### Calculated band gaps for crystals of space group Pm

For 12 crystals of space group Pm the table gives band gaps. The numbers were calculated with r2SCAN+D3(BJ), run in the unnamed code. We used structures already relaxed with PBEsol and did not relax them again. The mean atomic mass is not a calculated result. It follows directly from the formula. Calculations like these do not tell us whether all of these crystals can actually be made. Some of them exist only on paper.

| crystal | band gap (eV) | mean atomic mass (u) |
|---|---|---|
| MgZnBi4O12 | 0.35 | 62.09 |
| HfSi3Ge2N8 | 3.15 | 37.15 |
| ZrHfSi3GeN8 | 2.62 | 38.48 |
| TaNb3O10 | 2.52 | 44.26 |
| Al4Ga4As5P3 | 1.48 | 53.40 |
| Al4Ga4Sb3As5 | 0.54 | 70.42 |
| Al3Ga4InSb4As4 | 0.42 | 78.84 |
| Zr2HfSi3N8 | 2.39 | 39.80 |
| Al3Ga4InSb8 | 0.58 | 90.55 |
| PdPtSiGe | 0.00 | 100.55 |
| Ta3NbO10 | 2.53 | 56.84 |
| Al3Ga4InAs8 | 1.13 | 67.13 |

The largest band gap belongs to HfSi3Ge2N8, at 3.15 eV, and the smallest band gap to PdPtSiGe, at 0.00 eV. A larger band gap usually comes with a lower mean atomic mass here, with some exceptions.

Compare Al3Ga4InSb8 and MgZnBi4O12. The band gap of Al3Ga4InSb8 is larger (0.58 eV against 0.35 eV), but its mean atomic mass is higher (90.55 u against 62.09 u). Split the table: the 3 crystals that contain hafnium average 2.72 eV in band gap, the remaining ones 1.06 eV.